## Electron affinity, ionisation energy and surface energy of films with (11-20) faces

For 18 films with (11-20) faces, the electron affinity, ionisation energy and surface energy were computed at the PBE level in VASP and are listed here.

| crystal | crystal structure | film | electron affinity (eV) | ionisation energy (eV) | surface energy (J/m²) |
|---|---|---|---|---|---|
| GaInSe3(11-20) | R3c | 6.8 Å | 5.02 | 5.8 | 0.133 |
| CsK3Cl4(11-20) | R-3m | 9.2 Å | 1.44 | 5.7 | 0.214 |
| Rb2SnF6(11-20) | P-3m1 | 9.3 Å | 3.26 | 8.1 | 0.269 |
| Ga3InSb4(11-20) | R3m | 4.5 Å | 3.86 | 4.8 | 0.319 |
| In2AsP(11-20) | P3m1 | 10.7 Å | 4.17 | 5.1 | 0.430 |
| AlSb(11-20) | wurtzite | 4.4 Å | 3.78 | 5.3 | 0.436 |
| GaAlAs2(11-20) | R3m | 4.1 Å | 3.68 | 5.4 | 0.506 |
| Al2Ga2InAs5(11-20) | R3m | 8.2 Å | 3.97 | 5.1 | 0.546 |
| GaInP2(11-20) | R3m | 8.1 Å | 3.90 | 5.3 | 0.577 |
| AlGaIn2P4(11-20) | P3m1 | 6.1 Å | 4.38 | 5.6 | 0.606 |
| Y2ClF(11-20) | R3m | 5.5 Å | 2.66 | 2.8 | 0.612 |
| AlAs(11-20) | wurtzite | 8.1 Å | 3.76 | 5.5 | 0.629 |
| BaCaGa4P4(11-20) | P-3m1 | 7.9 Å | 3.13 | 3.3 | 0.682 |
| ZnSnO3(11-20) | R3c | 5.4 Å | 5.61 | 6.8 | 1.111 |
| Al2CuAgO4(11-20) | P-6m2 | 7.3 Å | 3.62 | 4.6 | 1.199 |
| ScAlO3(11-20) | R-3 | 7.6 Å | 2.92 | 6.3 | 1.401 |
| Al2GaInN4(11-20) | P3m1 | 4.9 Å | 4.30 | 5.3 | 1.641 |
| BN(11-20) | wurtzite | 5.1 Å | 2.64 | 6.6 | 2.092 |

We found no clear connection between the electron affinity and the ionisation energy of these crystals. The ionisation energy ranged from 2.8 eV for Y2ClF(11-20) to 8.1 eV for Rb2SnF6(11-20).